## Results for crystals of space group Pm-3m: mean nearest-neighbour distance and formation energy

PBEsol calculations in VASP 6.6.1 gave the mean nearest-neighbour distance and formation energy listed here for 14 crystals of space group Pm-3m. The mean atomic mass came from the formula, not from the calculations.

| crystal | mean atomic mass (u) | mean nearest-neighbour distance (Å) | formation energy (eV/atom) |
|---|---|---|---|
| CaMg3O4 | 22.1 | 2.20 | -2.75 |
| Al4PN3 | 22.6 | 2.18 | -0.60 |
| CeB6 | 29.3 | 1.82 | -0.50 |
| CdNi3O4 | 44.1 | 2.17 | -0.50 |
| CeZr3O8 | 45.1 | 2.22 | -3.50 |
| Fe3NiP | 51.4 | 2.21 | 0.52 |
| Ni3AgN | 59.6 | 2.04 | -0.07 |
| Cu3AgN | 62.5 | 2.10 | 0.19 |
| Al4Te3S | 65.3 | 2.83 | -0.24 |
| CaSn3S4 | 65.6 | 2.86 | -0.90 |
| Zn3SnO | 66.2 | 2.31 | -0.15 |
| Ge3SnSe4 | 81.6 | 2.84 | -0.26 |
| GaCd3C | 83.8 | 2.48 | 0.78 |
| SnPb3S4 | 108.6 | 2.93 | -0.51 |

- A tendency showed between mean nearest-neighbour distance and mean atomic mass: the two mostly rose together.
- The comparison of CaMg3O4 with Ni3AgN ran the other way. With 2.20 Å against 2.04 Å, CaMg3O4 had the larger mean nearest-neighbour distance, yet its mean atomic mass of 22.1 u was lower than the 59.6 u of Ni3AgN.
- The largest mean nearest-neighbour distance was found for SnPb3S4, at 2.93 Å. The smallest mean nearest-neighbour distance was that of CeB6, at 1.82 Å.